### Calculated band gaps of crystals of space group Fm-3m

For 12 crystals of space group Fm-3m, I calculated the band gaps with HSE06 as implemented in the unnamed code. The results are collected in the following table. Before these calculations, I relaxed all structures with r2SCAN. The mean atomic mass follows from the formula alone and is not a result of the calculations.

| crystal | mean atomic mass (u) | band gap (eV) |
|---|---|---|
| Ca2TiSiO6 | 25.2 | 4.08 |
| Ca2TaAlO6 | 38.4 | 5.21 |
| Sr2FeRuO6 | 42.8 | 1.48 |
| Sr2HfGeO6 | 52.2 | 6.43 |
| Ba2TiSnO6 | 53.7 | 4.48 |
| Sr6HfO8 | 55.5 | 5.12 |
| Ba2TaAlO6 | 57.9 | 5.17 |
| AlCu7 | 59.0 | 0.00 |
| Zr6AlSnC2 | 71.7 | 0.00 |
| AlRh7 | 93.4 | 0.00 |
| AlPd7 | 96.5 | 0.00 |
| AlPt7 | 174.1 | 0.00 |

Of the crystals in the table, 7 contain oxygen. Their mean band gap is 4.57 eV, while that of the others is 0.00 eV. Looking at the band gaps and mean atomic masses together, a larger band gap is mostly accompanied by a lower mean atomic mass. For Ba2TaAlO6 and Sr2FeRuO6, the trend is reversed: Ba2TaAlO6 has the larger band gap of the two (5.17 eV and 1.48 eV), but the mean atomic mass of Ba2TaAlO6 (57.9 u) is higher than that of Sr2FeRuO6 (42.8 u).